Crystals that contain niobium and their calculated Fermi velocity, density and density of states near the Fermi level

We computed the Fermi velocity, density and density of states near the Fermi level of 13 crystals that contain niobium with HSE06 in the unnamed code. The values are listed below.

```json
[
  {"crystal": "TiNbMo2", "structure": "F-43m", "mean Fermi velocity (×10⁵ m/s)": 6.20, "density (g/cm³)": 8.64, "DOS within 0.2 eV of the Fermi level (states/eV per atom)": 0.9},
  {"crystal": "NbS", "structure": "NiAs type", "mean Fermi velocity (×10⁵ m/s)": 6.74, "density (g/cm³)": 6.80, "DOS within 0.2 eV of the Fermi level (states/eV per atom)": 0.5},
  {"crystal": "NbB", "structure": "Cmcm", "mean Fermi velocity (×10⁵ m/s)": 6.70, "density (g/cm³)": 7.65, "DOS within 0.2 eV of the Fermi level (states/eV per atom)": 0.2},
  {"crystal": "Nb2GaC", "structure": "R3m", "mean Fermi velocity (×10⁵ m/s)": 5.73, "density (g/cm³)": 7.79, "DOS within 0.2 eV of the Fermi level (states/eV per atom)": 0.3},
  {"crystal": "NbRu", "structure": "Cmmm", "mean Fermi velocity (×10⁵ m/s)": 5.19, "density (g/cm³)": 10.36, "DOS within 0.2 eV of the Fermi level (states/eV per atom)": 0.7},
  {"crystal": "NbGaN2", "structure": "P3m1", "mean Fermi velocity (×10⁵ m/s)": 4.52, "density (g/cm³)": 6.39, "DOS within 0.2 eV of the Fermi level (states/eV per atom)": 0.3},
  {"crystal": "NbC", "structure": "WC type", "mean Fermi velocity (×10⁵ m/s)": 4.34, "density (g/cm³)": 7.64, "DOS within 0.2 eV of the Fermi level (states/eV per atom)": 0.7},
  {"crystal": "NbRh3", "structure": "Cu3Au type", "mean Fermi velocity (×10⁵ m/s)": 6.91, "density (g/cm³)": 11.73, "DOS within 0.2 eV of the Fermi level (states/eV per atom)": 0.4},
  {"crystal": "Nb2GaC", "structure": "R-3m", "mean Fermi velocity (×10⁵ m/s)": 6.04, "density (g/cm³)": 7.67, "DOS within 0.2 eV of the Fermi level (states/eV per atom)": 0.3},
  {"crystal": "TaNb3", "structure": "Fm-3m", "mean Fermi velocity (×10⁵ m/s)": 6.51, "density (g/cm³)": 10.67, "DOS within 0.2 eV of the Fermi level (states/eV per atom)": 1.2},
  {"crystal": "TaNb", "structure": "Cmmm", "mean Fermi velocity (×10⁵ m/s)": 6.13, "density (g/cm³)": 12.67, "DOS within 0.2 eV of the Fermi level (states/eV per atom)": 1.2},
  {"crystal": "NbNi2Rh", "structure": "P4/mmm", "mean Fermi velocity (×10⁵ m/s)": 4.12, "density (g/cm³)": 10.20, "DOS within 0.2 eV of the Fermi level (states/eV per atom)": 0.2},
  {"crystal": "NbS", "structure": "WC type", "mean Fermi velocity (×10⁵ m/s)": 6.78, "density (g/cm³)": 6.80, "DOS within 0.2 eV of the Fermi level (states/eV per atom)": 0.5}
]
```

In this table, the Fermi velocity and the density of states near the Fermi level show no clear relation to each other. The Fermi velocity hardly distinguishes Nb2GaC (R-3m) (6.04 ×10⁵ m/s) from TaNb (6.13 ×10⁵ m/s), but the density of states near the Fermi level does: 0.3 states/eV per atom against 1.2 states/eV per atom.